Calculated maximum shift of a host atom and outward shift of the neighbours of point defects in crystals that contain silicon

Calculations with r2SCAN in the unnamed plane-wave code provided the maximum shift of a host atom and outward shift of the neighbours of the 9 point defects in crystals that contain silicon in the table.

| crystal | crystal structure | defect | max. shift of a host atom (Å) | mean outward shift of neighbours (Å) |
|---|---|---|---|---|
| Pt2SiGe | Pm | Ge-on-Si antisite (site 4 of 4), cell of 32 atoms | 0.093 | 0.050 |
| YbSi | Cmcm | Yb vacancy, cell of 31 atoms | 0.096 | 0.025 |
| NiSi | Pmmn | Si vacancy, cell of 31 atoms | 0.137 | -0.013 |
| WMo2Si6 | C222 | Si vacancy (next to 2 Mo, 5 Si and 3 W), cell of 35 atoms | 0.175 | -0.054 |
| Co3NiSi8 | Pmmm | Co vacancy (site 2 of 2), cell of 23 atoms | 0.106 | -0.057 |
| SiC4 | R-3m | C-on-Si antisite, cell of 70 atoms | 0.193 | -0.185 |
| YPt2Si2 | P4/nmm | Pt vacancy (5-fold site), cell of 29 atoms | 0.291 | -0.244 |
| SiGe2Sn | P-4m2 | Si vacancy, cell of 31 atoms | 0.334 | -0.278 |
| Si13Sn | R3 | Si vacancy (site 1 of 5), cell of 41 atoms | 0.921 | -0.313 |

With 0.921 Å, the maximum shift of a host atom of the Si vacancy in Si13Sn is the largest in the set. With 0.093 Å, that of the Ge-on-Si antisite in Pt2SiGe is the smallest. With some exceptions, the crystals with a larger maximum shift of a host atom are those with a smaller outward shift of the neighbours. Although the maximum shift of a host atom of the Si vacancy in NiSi (0.137 Å) is larger than that of the Co vacancy in Co3NiSi8 (0.106 Å), the outward shift of the neighbours of the Si vacancy in NiSi (-0.013 Å) is larger than that of the Co vacancy in Co3NiSi8 (-0.057 Å).